**Crystals that contain caesium: volume per atom, effective electron mass and effective hole mass**

The table lists the volume per atom, effective electron mass and effective hole mass of 6 crystals that contain caesium. All values were calculated with revPBE+D3(BJ) in CP2K.

```
crystal	volume per atom (Å³)	electron mass (mₑ)	hole mass (mₑ)
CsNaI2O8 (R-3m)	19.400	0.7	3.57
Cs2LiInCl6 (P4/mmm)	29.405	0.6	1.85
Cs2Li2Br3Cl (P4mm)	32.652	0.4	0.90
CsAuBr3 (I4/mmm)	34.776	0.1	0.16
CsAuI3 (I4/mmm)	41.620	0.1	0.14
Cs4ZnAsP (R3m)	45.636	0.3	1.29
```

For volume per atom, Cs4ZnAsP stands at the top with 45.636 Å³. CsNaI2O8 stands at the bottom with 19.400 Å³. Crystals with a larger effective electron mass tend to have a smaller volume per atom. Cs4ZnAsP and CsAuBr3 go against this trend. The effective electron mass of Cs4ZnAsP is larger (0.3 mₑ against 0.1 mₑ). Yet its volume per atom is larger: 45.636 Å³ against 34.776 Å³.